**Screening results: work function and density of states near the Fermi level for films with (11-20) faces that contain silicon**

Here are 9 films with (11-20) faces that contain silicon with their work function and density of states near the Fermi level. Every value was computed with PBE, and the runs were done in VASP. The geometries used here come from an earlier relaxation with PBEsol.

```json
[
  {"crystal": "Si2GeC(11-20)", "crystal structure": "P3m1", "film": "3.4 Å", "work function (eV)": 4.484, "DOS within 0.2 eV of the Fermi level (states/eV per atom)": 0.1},
  {"crystal": "SrAl2Si2(11-20)", "crystal structure": "P-3m1", "film": "6.3 Å", "work function (eV)": 3.797, "DOS within 0.2 eV of the Fermi level (states/eV per atom)": 0.3},
  {"crystal": "Si13Ge2C5(11-20)", "crystal structure": "–", "film": "8 Å, Ge at the surface", "work function (eV)": 4.405, "DOS within 0.2 eV of the Fermi level (states/eV per atom)": 0.3},
  {"crystal": "YSi2(11-20)", "crystal structure": "P6/mmm", "film": "10.2 Å", "work function (eV)": 3.788, "DOS within 0.2 eV of the Fermi level (states/eV per atom)": 0.4},
  {"crystal": "Ba3Y2Si10(11-20)", "crystal structure": "–", "film": "10 Å, Y at the surface", "work function (eV)": 4.290, "DOS within 0.2 eV of the Fermi level (states/eV per atom)": 0.4},
  {"crystal": "W2SiC(11-20)", "crystal structure": "P-6m2", "film": "10.4 Å", "work function (eV)": 4.478, "DOS within 0.2 eV of the Fermi level (states/eV per atom)": 0.5},
  {"crystal": "CaYAl4Si4(11-20)", "crystal structure": "–", "film": "8 Å, Y at the surface", "work function (eV)": 3.917, "DOS within 0.2 eV of the Fermi level (states/eV per atom)": 0.5},
  {"crystal": "NbInSi2(11-20)", "crystal structure": "R3m", "film": "6.9 Å", "work function (eV)": 4.498, "DOS within 0.2 eV of the Fermi level (states/eV per atom)": 0.5},
  {"crystal": "CaMgSi(11-20)", "crystal structure": "–", "film": "9 Å, Mg at the surface", "work function (eV)": 3.803, "DOS within 0.2 eV of the Fermi level (states/eV per atom)": 0.6}
]
```

At the top of the range, the work function of NbInSi2(11-20) is largest, at 4.498 eV. At the bottom sits YSi2(11-20), with 3.788 eV. In this table, the density of states near the Fermi level and the work function show no clear relation to each other. For the 3 entries that contain carbon, the mean work function comes to 4.456 eV, while the remaining crystals average 4.016 eV.